Calculated values: mean nearest-neighbour distance and bulk modulus of crystals of space group P4/mmm

All values below are calculated results, not measurements: mean nearest-neighbour distance and bulk modulus of 8 crystals of space group P4/mmm, obtained with PBEsol using the unnamed code.

```
crystal    mean nearest-neighbour distance (Å)  bulk modulus (GPa)
Al2SbAs                                 2.7424                75.4
Lu2SeS                                  2.7169               102.4
AlInAu6                                 2.8480               149.5
Ba2NbGaO6                               2.1342               159.7
HfInN2                                  2.2891               204.2
TaRh                                    2.7700               261.0
TaIr                                    2.7843               299.1
WMo                                     2.7187               302.7
```

I see no consistent connection between bulk modulus and mean nearest-neighbour distance in these data. Of all entries, AlInAu6 has the largest mean nearest-neighbour distance, at 2.8480 Å. Ba2NbGaO6 has the smallest, at 2.1342 Å.